## Calculated density, band gap and lattice parameter a of crystals of space group R32

Calculations with LDA in SIESTA were made for 9 crystals of space group R32, and the density, band gap and lattice parameter a obtained from them are listed below. The mean atomic mass listed in the table followed from the formula alone, not from the calculations. Band gaps calculated with LDA are usually smaller than measured ones.

| crystal | density (g/cm³) | mean atomic mass (u) | band gap (eV) | a (Å) |
|---|---|---|---|---|
| ScBN2 | 3.2 | 20.95 | 0.0 | 4.953 |
| V3S2 | 5.3 | 43.39 | 0.0 | 5.059 |
| KLiBi2O6 | 6.8 | 56.00 | 0.2 | 5.780 |
| GaInO3 | 7.0 | 46.51 | 1.7 | 5.271 |
| SnSb5 | 7.5 | 121.25 | 0.0 | 5.857 |
| YTlO3 | 8.0 | 68.26 | 1.1 | 5.706 |
| Mo3PC2 | 8.3 | 57.14 | 0.0 | 5.211 |
| VMo2N3 | 8.5 | 47.48 | 0.0 | 4.848 |
| TaNb2C3 | 10.0 | 67.13 | 0.0 | 5.216 |

Crystals with a larger lattice parameter a tended to have a higher mean atomic mass as well. An exception was found in V3S2 and VMo2N3. Although the lattice parameter a was larger for V3S2 (5.059 Å) than for VMo2N3 (4.848 Å), the mean atomic mass of V3S2 was lower: 43.39 u against 47.48 u. For the 3 crystals that contain oxygen, the mean lattice parameter a was 5.586 Å. For the rest of the table it was 5.191 Å.